Calculations with rev-vdW-DF2 in VASP 6.6.1 give the change in volume per atom, maximum atomic spin moment and distance to the site's neighbours for the 6 selenium-doped crystals in the table below.

```
crystal	crystal structure	defect	change in volume (%)	max. spin moment of an atom (μB)	mean distance to neighbours (Å)
BiSBr	Pnma	Se-doped, cell of 24 atoms	-0.5	0.419	2.94
Zr2TiVS8	P-3m1	Se-doped, cell of 36 atoms	0.7	1.111	2.58
CrTe2	P-3m1	Se-doped, cell of 27 atoms	-1.2	2.664	2.46
BiSI	Pnma	Se-doped, cell of 24 atoms	-1.7	0.400	2.94
SbSI	Pnma	Se-doped, cell of 24 atoms	-1.6	0.298	2.79
CrAsBr	P3m1	Se-doped, cell of 27 atoms	-3.5	2.560	2.41
```

The maximum atomic spin moment is largest for Se-doped CrTe2, at 2.664 μB, and smallest for Se-doped SbSI, at 0.298 μB. The distance to the site's neighbours and the maximum atomic spin moment tend to move in opposite directions: crystals with a larger distance to the site's neighbours usually have a smaller maximum atomic spin moment. Se-doped BiSBr and Se-doped SbSI go against the tendency. Although the distance to the site's neighbours of Se-doped BiSBr is larger (2.94 Å versus 2.79 Å), its maximum atomic spin moment is larger than that of Se-doped SbSI (0.419 μB versus 0.298 μB).